Aluminium vacancies: defect formation energy and maximum atomic spin moment

This table holds defect formation energy and maximum atomic spin moment of 13 aluminium vacancies. Each value is a PBE result from VASP 6.6.1.

```
crystal     crystal structure                                      defect  defect formation energy (eV)  max. spin moment of an atom (μB)
AlIn3SbP3                Amm2                Al vacancy, cell of 31 atoms                         3.223                             0.070
Al2GaP3                    Cm  Al vacancy (site 4 of 4), cell of 23 atoms                         3.853                             0.227
ScAl3O6                    R3  Al vacancy (site 2 of 3), cell of 39 atoms                        11.250                             0.297
AlGaIn2N4                  Pm                Al vacancy, cell of 31 atoms                         8.818                             0.449
Al2Ga3InN6                 Cm  Al vacancy (site 1 of 2), cell of 35 atoms                         8.974                             0.444
Al5GaN6                    Cm  Al vacancy (site 2 of 5), cell of 35 atoms                         9.073                             0.455
ZnAl6SiN8                  Pm  Al vacancy (site 1 of 4), cell of 31 atoms                         8.797                             0.518
AlGaO3                     Cm  Al vacancy (6-fold site), cell of 29 atoms                        11.916                             0.482
Al2O3                    Pbcn                Al vacancy, cell of 39 atoms                         3.752                             0.389
AlN               zinc blende                Al vacancy, cell of 31 atoms                         8.950                             0.424
AlInO3                   C2/m                Al vacancy, cell of 29 atoms                        12.019                             0.588
AlGa3AsP3                 R3m                Al vacancy, cell of 31 atoms                         4.367                             0.119
InAlN2                 Pmc2_1                Al vacancy, cell of 31 atoms                         8.976                             0.445
```

Of all entries, the Al vacancy in AlInO3 shows the highest defect formation energy (12.019 eV) and the Al vacancy in AlIn3SbP3 the lowest (3.223 eV). Maximum atomic spin moment and defect formation energy tend to rise together. A larger maximum atomic spin moment usually comes with a higher defect formation energy. Against the trend, the Al vacancy in ZnAl6SiN8 has a larger maximum atomic spin moment than the Al vacancy in ScAl3O6, 0.518 μB against 0.297 μB, and a defect formation energy that is lower, 8.797 eV against 11.250 eV. Split the table into the 3 crystals that contain phosphorus and the rest. The mean defect formation energy is 3.814 eV in the first group and 9.252 eV in the second.

For these energies, the defects carry no charge and atoms are exchanged with the pure elements.